### Calculated density of states near the Fermi level and maximum atomic spin moment of point defects in crystals that contain cobalt

The density of states near the Fermi level and maximum atomic spin moment of 9 point defects in crystals that contain cobalt were computed at the r2SCAN level with VASP 6.6.1. The table below gives the results. Before these calculations, the structures were relaxed with PBE.

```
crystal    crystal structure                               defect  DOS within 0.4 eV of the Fermi level (states/eV per atom)  max. spin moment of an atom (μB)
Fe2CoNi               P4/mmm                               25% Cu                                                      0.878                               3.1
TaCo2            cubic Laves                               25% Mo                                                      1.001                               1.6
CoSe2                   Pa-3                             12.5% Te                                                      0.323                               1.2
FeCo2Ni                 Cmmm                               25% Al                                                      0.869                               2.9
Mn2Co3Ni3              P-4m2                             16.7% Cu                                                      0.721                               3.6
CoRh                    R-3m         Co vacancy, cell of 31 atoms                                                      1.031                               2.2
TiNbCo4                F-43m  Co-on-Ti antisite, cell of 24 atoms                                                      1.229                               1.8
Co2PBr                 P-6m2                               25% Fe                                                      0.657                               3.0
Co2SiO4               spinel         Si vacancy, cell of 27 atoms                                                      0.454                               3.0
```

The largest maximum atomic spin moment in the table belonged to Mn2Co3Ni3 with 16.7% Cu (3.6 μB), the smallest to CoSe2 with 12.5% Te (1.2 μB). No clear relation between the density of states near the Fermi level and the maximum atomic spin moment appeared in this table. For the 3 entries that contain nickel, the mean maximum atomic spin moment came to 3.2 μB. For the others it came to 2.1 μB.